**Table of lattice parameter a and density of states near the Fermi level for crystals of space group P3m1 that contain carbon**

The following table holds calculated lattice parameter a and density of states near the Fermi level for 16 crystals of space group P3m1 that contain carbon. The calculations used optB88-vdW and were run in SIESTA.

```
crystal,a (Å),DOS within 0.2 eV of the Fermi level (states/eV per atom)
Si3Ge4C,3.8124,0.1
Ga2CO,3.3516,0.1
SiC,2.8375,0.2
Si3C,3.4541,0.2
In2CO,3.7231,0.2
GeSn4C3,3.7971,0.2
Si4GeC3,3.0812,0.2
Ti2SiCN2,2.9609,0.2
SnC,3.1909,0.2
Si3Sn4C,4.1462,0.3
GePb4C3,3.9717,0.3
Ge2Sn3C,3.6007,0.3
PtSiSnC,3.3214,0.3
HfC,3.2303,0.3
Ti2NiCN2,3.0360,0.5
V4CN3,3.0559,0.8
```

With 4.1462 Å, Si3Sn4C has the largest lattice parameter a of all, while the lattice parameter a of SiC, 2.8375 Å, is the smallest in the table. Between density of states near the Fermi level and lattice parameter a, the values in the table reveal no clear connection. Among the crystals, 3 contain nitrogen. Their lattice parameters a average 3.0176 Å, those of the others 3.5014 Å.